The table lists the lattice parameter a, effective electron mass and band gap of 6 crystals of space group P4mm that contain oxygen, calculated with PBEsol in ABINIT. The mean atomic mass is not a result of the calculations. It follows from the chemical formula.

```
crystal     a (Å)  electron mass (mₑ)  mean atomic mass (u)  band gap (eV)
SnPbO3     4.0810                0.26                    75           1.14
CaTiO3     3.8011                0.64                    27           2.21
PbZrO3     4.1146                0.33                    69           2.13
Sr2TiPbO6  3.9120                0.31                    53           0.76
SrTiO3     3.8858                0.55                    37           1.89
BaTiO3     3.9574                0.59                    47           1.84
```

Crystals with a higher mean atomic mass generally have a smaller effective electron mass. Contrary to this tendency, the effective electron mass of PbZrO3 (0.33 mₑ) is larger than that of Sr2TiPbO6 (0.31 mₑ), even though the mean atomic mass of PbZrO3 (69 u) is higher than that of Sr2TiPbO6 (53 u). For the 3 crystals that contain lead, the effective electron mass averages 0.30 mₑ. The remaining crystals average 0.59 mₑ.